**Volume per atom and bulk modulus of crystals of space group P4/mmm**

For 7 crystals of space group P4/mmm, the table gives the volume per atom and bulk modulus as obtained from GFN1-xTB calculations carried out with tblite.

```
crystal     volume per atom (Å³)  bulk modulus (GPa)
TiVCN                        8.8                 237
HfTiV2C2N2                   9.4                 230
Ti2CN                        9.5                 257
GeSiC2                       9.9                 205
Al2AsP                      16.7                  90
GaAlAs2                     17.9                  79
Ag2BrCl                     23.5                  56
```

If the crystals are compared in pairs, the one with the higher bulk modulus mostly has the smaller volume per atom. Ti2CN and TiVCN go against this trend. Ti2CN has the higher bulk modulus of the two (257 GPa against 237 GPa), yet its volume per atom, 9.5 Å³, is larger than that of TiVCN, 8.8 Å³.